# Computed mean nearest-neighbour distance and density for crystals that contain rubidium

We calculated the mean nearest-neighbour distance and density of 11 crystals that contain rubidium with PET-OMAD-S, using UPET, and collected the results in the table. The mean atomic mass column needs no calculation of the crystal. The formula fixes it.

| crystal | structure | mean atomic mass (u) | mean nearest-neighbour distance (Å) | density (g/cm³) |
|---|---|---|---|---|
| Rb2Te | antifluorite | 99.51 | 3.6503 | 3.31 |
| CsRbPb2Br6 | P4/mmm | 111.22 | 3.1755 | 4.57 |
| RbAgCl2 | P4/mmm | 66.06 | 2.9848 | 4.03 |
| RbAg2I3 | Cmcm | 113.65 | 2.9666 | 5.06 |
| Rb2TeBr6 | Fm-3m | 86.44 | 2.9490 | 4.18 |
| RbKH2 | R-3m | 31.65 | 2.8697 | 2.18 |
| CsRbCd8As6 | P2/m | 97.95 | 2.7829 | 6.03 |
| RbGeCl3 | P2_1/m | 52.89 | 2.5288 | 2.91 |
| Rb2TaNbO6 | P4/mmm | 54.08 | 2.1775 | 6.88 |
| CsRb3Pd2C4 | Cm | 65.02 | 2.1660 | 4.09 |
| RbNaCO3 | P3m1 | 28.08 | 1.7546 | 2.95 |

Crystals with a larger mean nearest-neighbour distance mostly have a higher mean atomic mass as well. CsRb3Pd2C4 and RbKH2 break the rule: RbKH2 has a larger mean nearest-neighbour distance (2.8697 Å against 2.1660 Å) and still a lower mean atomic mass (31.65 u against 65.02 u). Rb2Te is another exception: its mean nearest-neighbour distance is larger than that of RbAg2I3 (3.6503 Å against 2.9666 Å), yet its mean atomic mass is lower (99.51 u against 113.65 u).